The numbers in this table are calculated, not measured: band gap, elastic constant C12 and elastic constant C11 for 8 crystals of space group R3m, from PBEsol runs in ABINIT.

```json
[
  {"crystal": "Al4AsP3", "band gap (eV)": 1.2, "C12 (GPa)": 54, "C11 (GPa)": 150},
  {"crystal": "InBSbP", "band gap (eV)": 0.4, "C12 (GPa)": 41, "C11 (GPa)": 141},
  {"crystal": "AlBAsN", "band gap (eV)": 0.2, "C12 (GPa)": 72, "C11 (GPa)": 339},
  {"crystal": "TiSiC2", "band gap (eV)": 1.2, "C12 (GPa)": 114, "C11 (GPa)": 348},
  {"crystal": "LiHO", "band gap (eV)": 4.8, "C12 (GPa)": 44, "C11 (GPa)": 96},
  {"crystal": "KNbO3", "band gap (eV)": 2.1, "C12 (GPa)": 96, "C11 (GPa)": 238},
  {"crystal": "GaBP2", "band gap (eV)": 0.3, "C12 (GPa)": 52, "C11 (GPa)": 212},
  {"crystal": "Zn2BeS3", "band gap (eV)": 2.8, "C12 (GPa)": 59, "C11 (GPa)": 136}
]
```

The elastic constant C12 of TiSiC2 is highest in the table at 114 GPa, while that of InBSbP is lowest at 41 GPa. Elastic constant C12 and elastic constant C11 tend to go up together here: where the elastic constant C12 is higher, the elastic constant C11 is mostly higher as well. Compare Zn2BeS3 with GaBP2: elastic constant C12 is 59 GPa and 52 GPa, elastic constant C11 is 136 GPa and 212 GPa. So Zn2BeS3 has the higher elastic constant C12 but the lower elastic constant C11. Splitting the table: the 3 crystals that contain phosphorus average 49 GPa in elastic constant C12, the rest 77 GPa.